**Calculated density, minimum optical phonon frequency, maximum zone-centre phonon frequency without LO shift and mean nearest-neighbour distance for crystals of two elements**

Below are the density, minimum optical phonon frequency, maximum zone-centre phonon frequency without LO shift and mean nearest-neighbour distance of 13 crystals of two elements. None of these numbers are measured. They come from CHGNet 0.3.0 calculations done in the chgnet package.

```
crystal,structure,density (g/cm³),min. optical phonon at Γ (cm⁻¹),"max. phonon at Γ, no LO shift (cm⁻¹)",mean nearest-neighbour distance (Å)
NiPt3,Cu3Au type,18.24,75,161.70,2.747
TaAu,P4/mmm,17.73,69,117.59,2.917
InPt3,Cu3Au type,17.49,71,143.16,2.864
PtBi,NiAs type,14.23,-54,116.21,2.878
ThRu2,cubic Laves,12.80,-92,47.08,2.867
LiPt2,cubic Laves,12.75,23,231.17,2.786
FePd3,Cu3Au type,10.66,93,167.44,2.744
Cu3Pd,Cu3Au type,9.64,105,190.98,2.625
Ta2O5,Cmmm,7.41,-52,793.39,1.951
Y2O3,P-3m1,5.40,117,481.68,2.280
YB2,P6/mmm,5.03,229,423.08,2.174
VH2,fluorite,4.77,861,943.76,1.816
TiF2,fluorite,4.08,204,222.67,2.247
```

Of all the entries, TaAu comes out with the largest mean nearest-neighbour distance (2.917 Å) and VH2 with the smallest (1.816 Å). In most cases, a crystal whose mean nearest-neighbour distance is larger has a maximum zone-centre phonon frequency without LO shift that is lower. TaAu goes against this. Its mean nearest-neighbour distance is larger than that of ThRu2 (2.917 Å against 2.867 Å), yet its maximum zone-centre phonon frequency without LO shift is higher (117.59 cm⁻¹ against 47.08 cm⁻¹). Keep in mind that the phonon table reports imaginary frequencies as negative values. A structure that has one is not stable in this form.